The table lists the mean nearest-neighbour distance and density of 17 crystals that contain oxygen, calculated with MACE-MPA-0 in MACE 0.3.16. Mean atomic masses follow from the composition and are not outputs of the calculations.

| crystal | mean nearest-neighbour distance (Å) | density (g/cm³) | mean atomic mass (u) |
|---|---|---|---|
| CaCo2Si4O12 (C2) | 1.7074 | 3.501 | 24 |
| Li5VP2O9 (I4/mcm) | 1.7335 | 2.743 | 17 |
| TaNbO5 (P-1) | 1.8930 | 6.660 | 51 |
| CaMoO4 (I4_1/amd) | 1.8960 | 3.536 | 33 |
| LiNbO3 (R3m) | 1.9230 | 3.761 | 30 |
| AlGa3Au4O8 (P-3m1) | 2.0381 | 9.694 | 72 |
| La3ScAl4O12 (Im-3m) | 2.0414 | 5.886 | 38 |
| ZrHfNb2O8 (I-42m) | 2.0600 | 7.222 | 49 |
| KYCr2O6 (P-6m2) | 2.0798 | 4.501 | 33 |
| ZnBi2O6 (P4_2/mnm) | 2.1137 | 7.915 | 64 |
| SrZrTiPbO6 (I-4) | 2.1343 | 6.542 | 53 |
| Ba2TiSnO6 (Pmm2) | 2.1540 | 6.374 | 54 |
| BaSr2Ru3O9 (Cmmm) | 2.1552 | 6.534 | 51 |
| AgRuSO (R3m) | 2.3179 | 7.594 | 64 |
| ScBi3Se2O4 (Amm2) | 2.3916 | 8.060 | 89 |
| K2LaNdO4 (I-4m2) | 2.4249 | 4.905 | 53 |
| Bi2Te2O (P4/nmm) | 2.7374 | 7.729 | 138 |

Crystals with a higher mean atomic mass tend to have a larger mean nearest-neighbour distance as well. Compared with BaSr2Ru3O9, AlGa3Au4O8 has a higher mean atomic mass, 72 u against 51 u, and nevertheless a smaller mean nearest-neighbour distance, 2.0381 Å against 2.1552 Å. With 2.7374 Å, Bi2Te2O shows the largest mean nearest-neighbour distance. CaCo2Si4O12 shows the smallest, with 1.7074 Å.